Minimum direct gap, density and volume per atom for a set of crystals that contain tantalum

Here you will find 10 crystals that contain tantalum with their minimum direct gap, density and volume per atom, each value calculated using PBE as implemented in VASP.

\begin{tabular}{lrrrr}
\hline
crystal & structure & minimum direct gap (eV) & density (g/cm³) & volume per atom (Å³) \\
\hline
LuTaO4 & P2/c & 4.4 & 9.24 & 12.6 \\
LuTaO4 & I4\_1md & 3.6 & 8.84 & 13.1 \\
ScTaGe2O8 & I-4 & 3.5 & 6.70 & 10.3 \\
Mg2ScTaO6 & Pmm2 & 2.8 & 4.36 & 14.1 \\
Ta2Cd2O7 & Fd-3m & 2.4 & 7.98 & 13.2 \\
TaInO4 & Cmc2\_1 & 2.2 & 7.40 & 13.4 \\
TaClO2 & P4/mmm & 2.1 & 5.46 & 18.9 \\
Ba2TaSbO6 & Fm-3m & 1.9 & 7.09 & 15.8 \\
Ta2Sn2O7 & Fd-3m & 1.6 & 7.66 & 14.0 \\
ScTaPb2S6 & Fm-3m & 0.2 & 5.86 & 23.6 \\
\hline
\end{tabular}

At 4.4 eV, LuTaO4 (P2/c) tops the table in minimum direct gap, while ScTaPb2S6 sits at the bottom with 0.2 eV. By and large, the volume per atom and the minimum direct gap move in opposite directions here: where the volume per atom is larger, the minimum direct gap is usually smaller. The trend does not hold for Mg2ScTaO6 compared with TaInO4. Although Mg2ScTaO6 has the larger volume per atom, 14.1 Å³ against 13.4 Å³, its minimum direct gap of 2.8 eV is larger than the 2.2 eV of TaInO4.